Here we look at 6 crystals that contain lithium. Their minimum direct gaps were calculated with HSE06 in the unnamed code and are given in the table. All structures used here had first been relaxed with PBE+D3(BJ). We list the mean atomic mass for reference. It is worked out from the formula, not from the calculations.

| crystal | mean atomic mass (u) | minimum direct gap (eV) |
|---|---|---|
| LiLaSO (P4/nmm) | 48.5 | 4.2 |
| Li2Nb4O11 (C2/m) | 33.0 | 4.2 |
| LiAsBr4 (C2/m) | 66.9 | 2.9 |
| LiBiSO (P4/nmm) | 66.0 | 2.4 |
| Li3AgAuBr5 (Imm2) | 72.5 | 2.9 |
| Li3AgAuCl5 (Imm2) | 50.3 | 3.2 |

The minimum direct gap and the mean atomic mass mostly move in opposite directions here. Li3AgAuBr5 and LiBiSO go against this. Although Li3AgAuBr5 has the larger minimum direct gap of the two, 2.9 eV against 2.4 eV, its mean atomic mass is higher, 72.5 u against 66.0 u.